**A table of point defects in crystals that contain magnesium with their distance to the site's neighbours and change in volume per atom**

In this exercise we examine 16 point defects in crystals that contain magnesium. The table reports their distance to the site's neighbours and change in volume per atom, each calculated with PET-MAD-S 1.6 as implemented in UPET.

```
crystal      crystal structure                                               defect  mean distance to neighbours (Å)  change in volume (%)
MgCd2Hg3Te6               P3m1                                             16.7% Au                            2.757                -1.590
Ca2Mg3In                  R-3m                           Sn-doped, cell of 24 atoms                            3.113                -1.300
Mg6HgSn                 P4/mmm                           Zn-doped, cell of 32 atoms                            3.070                -1.127
MgZnO2                    Amm2  12.5% Al, −0.5% biaxial strain in the (10-10) plane                            1.891                -0.485
MgZn3O4                   P3m1                                                25% N                            1.973                 0.025
Li4Mg2SiSn                Cmm2                           Sb-doped, cell of 32 atoms                            3.097                 0.246
MgCd4Te4S                   Cm                           Bi-doped, cell of 50 atoms                            2.786                 0.357
MgCuSi                   P-62m                           Ge-doped, cell of 27 atoms                            2.634                 0.729
Mg3Zn4CdS8                  Pm                                               25% Al                            2.328                 0.798
Mg2PN3                  Cmc2_1                                             8.33% As                            1.780                 0.890
Mg3Zn5O8                    Pm                                               20% Ga                            1.922                 1.101
Mg3ZnS4                  Pm-3m                                             8.33% In                            2.607                 1.240
MgHgSe2                  P-4m2                           Sb-doped, cell of 32 atoms                            2.711                 1.485
MgAl2Se2S2              I4_1md                                               25% Cl                            2.692                 2.263
La2Mg17                   R-3m                           Ba-doped, cell of 38 atoms                            3.847                 2.284
MgCuAs                  P4/nmm                           Te-doped, cell of 24 atoms                            2.889                 3.517
```

Among these crystals, Ba-doped La2Mg17 has the largest distance to the site's neighbours and Mg2PN3 with 8.33% As the smallest. For these crystals, knowing the distance to the site's neighbours tells us little about the change in volume per atom. The mean distance to the site's neighbours is 1.929 Å among the 3 crystals that contain oxygen and 2.793 Å among the rest.